What follows is a table of volume per atom, maximum zone-centre phonon frequency without LO shift, elastic constant C11 and shear modulus for 14 crystals that contain caesium, computed with PET-OMAD-S in UPET.

| crystal | volume per atom (Å³) | max. phonon at Γ, no LO shift (cm⁻¹) | C11 (GPa) | shear modulus (GPa) |
|---|---|---|---|---|
| Cs2PdC2 (P-3m1) | 28.2 | 1821 | 31.6 | 11.58 |
| CsW2N6 (Fd-3m) | 16.9 | 899 | 118.3 | 31.61 |
| CsRbH2 (P4/mmm) | 28.5 | 641 | 22.9 | 8.02 |
| CsLiS (P4/nmm) | 25.0 | 372 | 46.6 | 15.82 |
| CsCaF3 (cubic perovskite) | 18.1 | 361 | 106.1 | 29.90 |
| Cs4TiSe4 (P-43m) | 39.2 | 326 | 24.0 | 6.23 |
| CsKMgSe2 (P-4m2) | 33.4 | 255 | 37.8 | 9.91 |
| Cs2InTlCl6 (P4/mmm) | 32.0 | 254 | 45.9 | 8.78 |
| CsKMgTe2 (P-4m2) | 40.7 | 229 | 30.1 | 7.39 |
| CsYSe2 (R-3m) | 31.1 | 207 | 65.5 | 23.51 |
| Cs2CuSbBr6 (P4/mmm) | 32.3 | 150 | 50.8 | 11.68 |
| CsNa2 (P6_3/mmc) | 53.8 | 120 | 7.4 | 2.26 |
| Cs5Br4Cl (I4/m) | 45.3 | 100 | 26.2 | 5.63 |
| CsCl (rock salt) | 40.9 | 96 | 33.1 | 6.56 |

Crystals with a higher shear modulus mostly have a higher elastic constant C11 as well, though not in every case. Compare Cs2PdC2 with Cs2InTlCl6: Cs2PdC2 has the higher shear modulus, 11.58 GPa against 8.78 GPa, while its elastic constant C11 of 31.6 GPa is lower than the 45.9 GPa of Cs2InTlCl6.